**Computed surface energy, mean nearest-neighbour distance and density of states near the Fermi level of films with (100) faces**

The table below lists the surface energy, mean nearest-neighbour distance and density of states near the Fermi level of 10 films with (100) faces, all calculated with r2SCAN in the unnamed code.

| crystal | crystal structure | film | surface energy (J/m²) | mean nearest-neighbour distance (Å) | DOS within 0.2 eV of the Fermi level (states/eV per atom) |
|---|---|---|---|---|---|
| YScSb(100) | P4/nmm | 8.6 Å | 1.234 | 3.052 | 1.136 |
| Sc5GeTe4(100) | I4/m | 18.2 Å | 0.798 | 2.759 | 0.548 |
| ThGe2(100) | Cmmm | 6.0 Å | 1.108 | 2.758 | 0.858 |
| MgPd2Pt5(100) | I4/mmm | 9.7 Å | 2.010 | 2.718 | 1.121 |
| SrRu2As2(100) | I4/mmm | 8.3 Å | 1.496 | 2.573 | 0.747 |
| Al4Cu3(100) | C2/m | 13.1 Å | 1.098 | 2.568 | 0.325 |
| Cu3Sb(100) | Pmmn | 8.6 Å | 0.785 | 2.557 | 0.192 |
| Cu5Ir(100) | C2/m | 12.5 Å | 1.725 | 2.528 | 0.531 |
| W2MoSi6(100) | C2/m | 7.8 Å | 2.561 | 2.521 | 0.479 |
| PdSi(100) | Pnma | 8.3 Å | 1.652 | 2.405 | 0.338 |

On the whole, the density of states near the Fermi level was higher where the mean nearest-neighbour distance was larger, although the tendency was not strict. Comparing Sc5GeTe4(100) with MgPd2Pt5(100) went against the tendency: the mean nearest-neighbour distance of Sc5GeTe4(100) was larger (2.759 Å against 2.718 Å), yet its density of states near the Fermi level was lower (0.548 states/eV per atom against 1.121 states/eV per atom).